# Density of states near the Fermi level, degree of spin polarisation near the Fermi level and maximum atomic spin moment of crystals of space group R3m from calculation

The table below collects the calculated density of states near the Fermi level, degree of spin polarisation near the Fermi level and maximum atomic spin moment of 9 crystals of space group R3m, obtained with PBEsol in VASP.

| crystal | DOS within 0.2 eV of the Fermi level (states/eV per atom) | degree of spin polarisation (%) | max. spin moment of an atom (μB) |
|---|---|---|---|
| Mn4PbTe4Se | 0.58 | 61 | 4.331 |
| MnZnSeS | 0.36 | 8 | 4.167 |
| MnAgBr2 | 0.50 | 81 | 3.899 |
| ZrCrCN | 0.58 | 51 | 2.154 |
| Co3PtRh | 1.28 | 31 | 1.763 |
| Co3NiRu3 | 1.43 | 23 | 1.432 |
| V2CoNiSi2 | 0.95 | 54 | 0.481 |
| SrTiO2 | 0.64 | 12 | 0.313 |
| VCrSiC | 1.08 | 6 | 0.268 |

In general, a higher density of states near the Fermi level goes with a smaller maximum atomic spin moment, though not in every case. Against this tendency, Co3PtRh has a higher density of states near the Fermi level than SrTiO2 (1.28 states/eV per atom against 0.64 states/eV per atom) but a larger maximum atomic spin moment (1.763 μB against 0.313 μB). At the top of the range in density of states near the Fermi level stands Co3NiRu3 with 1.43 states/eV per atom, while MnZnSeS, with 0.36 states/eV per atom, sits at the bottom.